Data on volume per atom and density for crystals of two elements

The table lists the volume per atom and density of 15 crystals of two elements, calculated with HSE03 in VASP 6.6.1. Mean atomic masses follow from the composition and are not outputs of the calculations.

```
crystal	mean atomic mass (u)	volume per atom (Å³)	density (g/cm³)
HfC (rock salt)	95.3	12.39	12.8
HgS (WC type)	116.3	20.27	9.5
HgSe (zinc blende)	139.8	29.91	7.8
EuS (rock salt)	92.0	26.55	5.8
InAs (zinc blende)	94.9	28.66	5.5
GaAs (zinc blende)	72.3	23.07	5.2
BeTe (zinc blende)	68.3	22.49	5.0
GaP (zinc blende)	50.3	20.52	4.1
BN (zinc blende)	12.4	5.83	3.5
CaO (rock salt)	28.0	13.89	3.4
SiC (zinc blende)	20.0	10.28	3.2
NaF (rock salt)	21.0	12.49	2.8
SiO2 (I-42d)	20.0	14.96	2.2
MgS (wurtzite)	28.2	22.67	2.1
K2S (antifluorite)	36.8	33.96	1.8
```

Crystals with a higher density tend to have a higher mean atomic mass as well. Compared with K2S, BN has a higher density, 3.5 g/cm³ against 1.8 g/cm³, and nevertheless a lower mean atomic mass, 12.4 u against 36.8 u. Heavier atoms would raise the density of K2S, but they occupy 33.96 Å³ each, compared with 5.83 Å³ in BN. The larger volume per atom makes K2S the less dense of the two. HfC has the highest density in the table at 12.8 g/cm³, while K2S has the lowest at 1.8 g/cm³.